**Volume per atom and maximum zone-centre phonon frequency without LO shift computed for crystals of four elements**

Below you will find 7 crystals of four elements, each with its volume per atom and maximum zone-centre phonon frequency without LO shift as calculated in UPET with PET-OMat-S.

| crystal | structure | volume per atom (Å³) | max. phonon at Γ, no LO shift (cm⁻¹) |
|---|---|---|---|
| Sc4AlBN6 | P3m1 | 12.6 | 1180.89 |
| CrCuSn2O6 | R3 | 11.8 | 590.05 |
| MgZn2CdO4 | Amm2 | 14.0 | 556.23 |
| FeCo2NiB2 | Cm | 8.8 | 516.45 |
| TaAl2W3Mo2 | C2 | 15.9 | 345.04 |
| MgCdHg3Te5 | Imm2 | 36.3 | 249.79 |
| Cd4Te2SeS | C2/m | 25.5 | 169.83 |

- There is a tendency for a higher maximum zone-centre phonon frequency without LO shift to go with a smaller volume per atom. It is a tendency, not a strict rule.
- The tendency does not hold for Sc4AlBN6 and FeCo2NiB2. Although Sc4AlBN6 has a higher maximum zone-centre phonon frequency without LO shift (1180.89 cm⁻¹ against 516.45 cm⁻¹), its volume per atom (12.6 Å³) is larger than that of FeCo2NiB2 (8.8 Å³).
- The volume per atom is largest for MgCdHg3Te5 (36.3 Å³) and smallest for FeCo2NiB2 (8.8 Å³).
- The 3 crystals that contain cadmium have a mean volume per atom of 25.3 Å³, the others one of 12.3 Å³.